## Computed effective hole mass and band gap for a set of crystals that contain silicon

We start with 9 crystals that contain silicon. Their effective hole mass and band gap were calculated with r2SCAN in VASP, and the table shows the results.

```json
[
  {"crystal": "SiO2 (Fddd)", "hole mass (mₑ)": 2.39, "band gap (eV)": 6.40},
  {"crystal": "TiSiO4 (C2/m)", "hole mass (mₑ)": 1.93, "band gap (eV)": 2.99},
  {"crystal": "Y3Si6N11 (P4bm)", "hole mass (mₑ)": 1.55, "band gap (eV)": 3.50},
  {"crystal": "Si2GeSnO8 (Cmm2)", "hole mass (mₑ)": 1.40, "band gap (eV)": 3.29},
  {"crystal": "Si7GeC8 (Cm)", "hole mass (mₑ)": 0.70, "band gap (eV)": 2.53},
  {"crystal": "CaAgAuSiS4 (C2)", "hole mass (mₑ)": 0.45, "band gap (eV)": 1.13},
  {"crystal": "Si13Ge (Cm)", "hole mass (mₑ)": 0.21, "band gap (eV)": 0.76},
  {"crystal": "Si6Ge5Sn (P31m)", "hole mass (mₑ)": 0.17, "band gap (eV)": 0.49},
  {"crystal": "SiGe8Sn (Cm)", "hole mass (mₑ)": 0.05, "band gap (eV)": 0.30}
]
```

Crystals with a larger effective hole mass tend to have a larger band gap as well, although the trend is not strict. One exception is worth pointing out: TiSiO4 has a larger effective hole mass than Y3Si6N11 (1.93 mₑ against 1.55 mₑ), but its band gap is smaller, 2.99 eV compared with 3.50 eV. Of all the crystals in the table, SiO2 has the largest band gap, at 6.40 eV, and SiGe8Sn the smallest band gap, at 0.30 eV.